**Minimum direct gap and effective hole mass for a set of crystals of four elements**

The table lists the minimum direct gap and effective hole mass of 8 crystals of four elements, calculated with vdW-DF-cx in SIESTA. The crystal structures had been relaxed beforehand with r2SCAN. The column of mean atomic mass follows from composition alone.

\begin{tabular}{lrrr}
\hline
crystal & mean atomic mass (u) & minimum direct gap (eV) & hole mass (mₑ) \\
\hline
CaGeH2O4 (I-42d) & 22.3 & 4.4 & 2.66 \\
GePbH2O4 (I-42d) & 43.2 & 4.1 & 1.97 \\
LuSc2AlO6 (P-6m2) & 38.8 & 3.5 & 1.15 \\
BaLi2Ta2O7 (I4/mmm) & 52.1 & 2.5 & 1.40 \\
Sc2PbB2S7 (R32) & 45.3 & 2.2 & 1.34 \\
ScAu2BiO4 (P-3m1) & 89.0 & 1.9 & 1.35 \\
AlAu2BiO4 (P-3m1) & 86.7 & 1.1 & 0.46 \\
Ga3BP2N2 (P-4m2) & 38.7 & 0.4 & 0.25 \\
\hline
\end{tabular}

The effective hole mass is mostly larger where the minimum direct gap is larger, though not in every case. LuSc2AlO6 and ScAu2BiO4 run against this tendency: LuSc2AlO6 has the larger minimum direct gap (3.5 eV against 1.9 eV), yet its effective hole mass is smaller (1.15 mₑ against 1.35 mₑ). The minimum direct gap ranges from 0.4 eV for Ga3BP2N2 to 4.4 eV for CaGeH2O4.